Table of calculated distance to the site's neighbours and change in volume per atom for point defects in crystals that contain selenium

Calculations with Quantum ESPRESSO at the PBE+D3(BJ) level yielded the distance to the site's neighbours and change in volume per atom reported below for 11 point defects in crystals that contain selenium.

```
crystal    crystal structure                                                                defect  mean distance to neighbours (Å)  change in volume (%)
BiSbTe2Se                R3m                                                              14.3% As                             2.96                 −0.91
Bi2Se3                  R-3m                      16.7% Cl, −1% biaxial strain in the (0001) plane                             2.90                  1.33
GaInTeSe                 R3m                                                              14.3% Br                             2.79                  1.76
SnSeS                 P6_3mc  As-doped, +1.6% biaxial strain in the (0001) plane, cell of 24 atoms                             2.71                 −3.19
Se                    P3_121                                                               3.7% Sb                             2.65                  1.33
Ga4Te2SeS               P3m1                                            Sb-doped, cell of 32 atoms                             2.62                  1.23
GaSe                   P-6m2                                                                25% Ge                             2.54                  3.25
InSe                     R3m                                            Zn-doped, cell of 28 atoms                             2.51                 −1.84
GaInSe2               P6_3mc                     6.25% P, −1.5% biaxial strain in the (0001) plane                             2.34                 −1.47
Ga4TeSe2S               P3m1                                                                 25% P                             2.30                 −1.99
MgSe3N                   R-3                                                                 25% O                             2.03                  1.51
```

The change in volume per atom does not follow the distance to the site's neighbours in any evident way across this set. The distance to the site's neighbours is largest for BiSbTe2Se with 14.3% As (2.96 Å) and smallest for MgSe3N with 25% O (2.03 Å). While the distance to the site's neighbours hardly differs between GaSe with 25% Ge (2.54 Å) and Zn-doped InSe (2.51 Å), the change in volume per atom does, being 3.25 % for the former and −1.84 % for the latter.